The densities of states near the Fermi level of crystals that contain nitrogen

For 10 crystals that contain nitrogen, the densities of states near the Fermi level were computed with PBEsol in FLEUR, and the results appear in the table. Unlike the other columns, the mean atomic mass required no calculation beyond the formula.

| crystal | structure | mean atomic mass (u) | DOS within 0.2 eV of the Fermi level (states/eV per atom) |
|---|---|---|---|
| Cd3N | P-6m2 | 88 | 0.544 |
| Nb3CN | R3m | 61 | 0.533 |
| Ti2MoN3 | P-3m1 | 39 | 0.504 |
| TiWCN | P3m1 | 64 | 0.480 |
| Zr2Ti3N5 | Immm | 40 | 0.370 |
| BaNa2BrN | P4/mmm | 55 | 0.313 |
| GaInSbN | R3m | 80 | 0.240 |
| Cd2NF | R-3m | 64 | 0.152 |
| NbN | WC type | 53 | 0.119 |
| TiMoN2 | Pmm2 | 43 | 0.084 |

Across these crystals, the mean atomic mass and the density of states near the Fermi level appeared to vary independently. The highest density of states near the Fermi level belonged to Cd3N (0.544 states/eV per atom), the lowest to TiMoN2 (0.084 states/eV per atom).

Calculations of this kind did not show whether all of these crystals could actually be made, and some of them existed only on paper.